Table of minimum direct gap and volume per atom: crystals of three elements

This table holds calculated minimum direct gap and volume per atom for 14 crystals of three elements. The method was r2SCAN+D4, and the program was VASP. The mean atomic masses are fixed by the formulas and were not calculated.

```
crystal          minimum direct gap (eV)  volume per atom (Å³)  mean atomic mass (u)
Cd2HgSe3 (P3m1)                      0.3                  28.9                   110
GaIn3N4 (Pm)                         0.4                  14.4                    59
Al4PN3 (Cm)                          0.9                  12.5                    23
Cu2ICl (P4mm)                        1.4                  22.4                    72
Li2CuSb (F-43m)                      1.6                  15.4                    50
MgCd2Te3 (P3m1)                      1.6                  34.3                   105
AlInP2 (Pmn2_1)                      1.9                  22.7                    51
Ca2PI (R-3m)                         2.2                  29.5                    60
MgSiP2 (Pna2_1)                      2.3                  20.7                    29
Al2Ga3P5 (R3m)                       2.3                  20.1                    42
MgZnO2 (P3m1)                        2.3                  11.7                    30
NaMgP (P4/nmm)                       2.4                  20.9                    26
AlPO4 (I-4)                          6.6                  14.9                    20
NaHF2 (R-3m)                         8.0                  11.4                    15
```

At the ends of the volume per atom range stand NaHF2, with 11.4 Å³, and MgCd2Te3, with 34.3 Å³. Broadly, mean atomic mass rises with volume per atom. An exception is NaMgP. Its volume per atom, 20.9 Å³, is larger than that of GaIn3N4, 14.4 Å³, but its mean atomic mass, 26 u, is lower than the 59 u of GaIn3N4.